Volume per atom, maximum zone-centre phonon frequency without LO shift and shear modulus across crystals that contain zirconium

Table of volume per atom, maximum zone-centre phonon frequency without LO shift and shear modulus for 12 crystals that contain zirconium. The calculations were done in UPET with PET-OMat-S.

| crystal | volume per atom (Å³) | max. phonon at Γ, no LO shift (cm⁻¹) | shear modulus (GPa) |
|---|---|---|---|
| Zr4NbN5 (Immm) | 11.90 | 505.4 | 119.34 |
| Sr2ZrVO6 (P4/mmm) | 13.24 | 802.7 | 94.43 |
| Zr3C2N (P6_3/mcm) | 12.75 | 637.6 | 148.52 |
| ZrHf2TiN4 (C2/m) | 11.36 | 545.8 | 138.00 |
| CeZrNi4 (F-43m) | 14.80 | 289.2 | 43.29 |
| Zr2NbMoB8 (Pmmm) | 9.66 | 772.1 | 199.71 |
| ZrTiSi2 (Pmc2_1) | 16.45 | 415.6 | 87.28 |
| ZrHfMo2O8 (Pmmm) | 10.74 | 661.5 | 133.93 |
| LaZrTaO6 (P312) | 14.66 | 711.0 | 53.71 |
| Zr3Nb3SnSb (R3) | 20.57 | 218.2 | 26.88 |
| ZrW3N4 (C2/m) | 10.86 | 605.6 | 83.20 |
| ZrHfTi2Si8 (C222) | 15.40 | 395.7 | 90.39 |

Of all crystals in the table, Zr2NbMoB8 has the highest shear modulus (199.71 GPa) and Zr3Nb3SnSb the lowest shear modulus (26.88 GPa). In most cases the crystal with the higher shear modulus has the smaller volume per atom. Compare Sr2ZrVO6 with ZrW3N4: shear modulus is 94.43 GPa and 83.20 GPa, volume per atom is 13.24 Å³ and 10.86 Å³. So Sr2ZrVO6 has the higher shear modulus but the larger volume per atom.